We calculated the change in volume per atom and distance to the site's neighbours of 13 bromine-doped crystals at the r2SCAN+D3(BJ) level with the unnamed code. The values are listed in the table below.

| crystal | crystal structure | defect | change in volume (%) | mean distance to neighbours (Å) |
|---|---|---|---|---|
| Hf3Se5S | P3m1 | Br-doped, cell of 36 atoms | −0.206 | 2.7854 |
| AlS | P6_3mc | Br-doped, cell of 48 atoms | 0.220 | 2.6089 |
| HfGeSe | P4/nmm | Br-doped, cell of 48 atoms | 0.341 | 2.8854 |
| Bi2Te2S | R-3m | Br-doped, cell of 35 atoms | 0.418 | 3.0925 |
| NbMoSeS3 | P3m1 | Br-doped, cell of 24 atoms | 0.728 | 2.6211 |
| Bi2Sb2Te5S | Pm | Br-doped, cell of 40 atoms | 0.979 | 3.1240 |
| Ti3SeS5 | P3m1 | Br-doped, cell of 36 atoms | 1.117 | 2.6450 |
| AlCuSe2 | I-42d | Br-doped, cell of 32 atoms | 1.523 | 3.1457 |
| TiS2 | CdI2 type | Br-doped, cell of 27 atoms | 1.928 | 2.6700 |
| SnS2 | CdI2 type | Br-doped, +1.6% biaxial strain in the (0001) plane, cell of 27 atoms | 2.286 | 2.8759 |
| Zn2In2S5 | R3m | Br-doped, cell of 36 atoms | 2.416 | 2.4193 |
| In2S3 | R-3c | Br-doped, cell of 30 atoms | 2.816 | 2.9400 |
| ZnS | R3m | Br-doped, cell of 30 atoms | 3.095 | 2.6326 |

The distance to the site's neighbours ranges from 2.4193 Å for Br-doped Zn2In2S5 to 3.1457 Å for Br-doped AlCuSe2. For the crystals considered here, knowing the change in volume per atom gives little indication of the distance to the site's neighbours.